Crystals of space group P-4m2 that contain antimony: lattice parameter c, bulk modulus and formation energy

Below are 7 crystals of space group P-4m2 that contain antimony with their lattice parameter c, bulk modulus and formation energy. All values were calculated with vdW-DF-cx using SIESTA 5.4.2.

```
crystal   c (Å)  bulk modulus (GPa)  formation energy (eV/atom)
Ga2SbAs  5.9566                  55                       −0.20
TlNiSb2  5.5991                  45                        0.26
AlTlSb2  6.4832                  42                        0.05
In2SbP   6.2728                  50                       −0.08
In2SbAs  6.3524                  47                       −0.10
GaTlSb2  6.5114                  39                        0.06
Al2SbAs  5.9644                  59                       −0.30
```

Formation energy ranges from −0.30 eV/atom for Al2SbAs to 0.26 eV/atom for TlNiSb2. On the whole, as bulk modulus rises, formation energy falls, with some departures. TlNiSb2 and AlTlSb2 do not fit. The bulk modulus is higher for TlNiSb2 (45 GPa against 42 GPa), while the formation energy of TlNiSb2 is higher (0.26 eV/atom against 0.05 eV/atom).